Shear modulus and transverse speed of sound of crystals of space group P1: calculated values

The table below lists the shear modulus and transverse speed of sound of 8 crystals of space group P1. All values were calculated with PET-OMAD-S in UPET.

```
crystal        shear modulus (GPa)  transverse speed of sound (km/s)
TiTaNbCN2                   133.42                             3.849
Si8Ge2SnC                    48.93                             3.689
HfSi2Ge2SnN8                 80.22                             3.594
Ga5InAs2P4                   38.69                             2.873
Cd2SiGeAs3P                  30.73                             2.451
AlGa2In3Sb6                  21.11                             1.968
Zn2SnPbSb2As2                19.13                             1.759
ZnHgSnSe3S                   17.19                             1.698
```

In general, the transverse speed of sound tends to be higher where the shear modulus is higher. One deviation concerns HfSi2Ge2SnN8 and Si8Ge2SnC. The shear modulus is higher for HfSi2Ge2SnN8, at 80.22 GPa against 48.93 GPa, but the transverse speed of sound of HfSi2Ge2SnN8, 3.594 km/s, is lower than that of Si8Ge2SnC, 3.689 km/s. Taken as a group, the 3 crystals that contain germanium reach a mean transverse speed of sound of 3.245 km/s. The mean for the rest of the table is 2.429 km/s. The transverse speed of sound ranges from 1.698 km/s for ZnHgSnSe3S to 3.849 km/s for TiTaNbCN2.